The table holds calculated band gap, interlayer binding energy and layer spacing of 17 sheets that contain selenium. Method: LDA. Program: GPAW.

```
crystal                                form  band gap (eV)  binding energy of the two layers (J/m²)  layer spacing (Å)
GeSb2Se4   turned 180°, Se over a deeper Se          0.000                                   0.2650            12.8358
Bi2Te2Se               parallel, Te over Bi          0.489                                   0.2235            10.1217
Sb2TeSe2            turned 180°, Se over Se          0.285                                   0.2636             9.6182
BiAsTeSe2           turned 180°, Te over Bi          0.381                                   0.2661             9.5163
GaInSe2             turned 180°, Se over Se          1.293                                   0.0719             8.7914
Ga2SeS                  parallel, S over Se          1.903                                   0.0629             8.4612
InSe          turned 180°, Se over a hollow          0.975                                   0.1730             8.0651
In2SeS            parallel, S over a hollow          1.160                                   0.1620             8.0314
GaSe                turned 180°, Se over Ga          1.575                                   0.1439             7.8906
WTeSe                  parallel, Se over Te          0.912                                   0.0853             7.4388
WSeS                 turned 180°, S over Se          1.158                                   0.0867             6.9080
GeSeS                turned 180°, S over Se          0.000                                   0.0842             6.5590
HfSeS                turned 180°, Se over S          0.356                                   0.1020             6.4450
WSe2                 turned 180°, Se over W          1.268                                   0.2167             6.3969
MoSe2               turned 180°, Se over Mo          1.089                                   0.2250             6.3596
TiSe2               turned 180°, Se over Ti          0.000                                   0.2503             6.0278
GeSe                   parallel, Ge over Ge          0.856                                   0.2107             4.3730
```

GeSb2Se4 has the largest layer spacing in the table, 12.8358 Å. The smallest layer spacing belongs to GeSe, with 4.3730 Å. Sorting by interlayer binding energy gives no clear order in the layer spacing.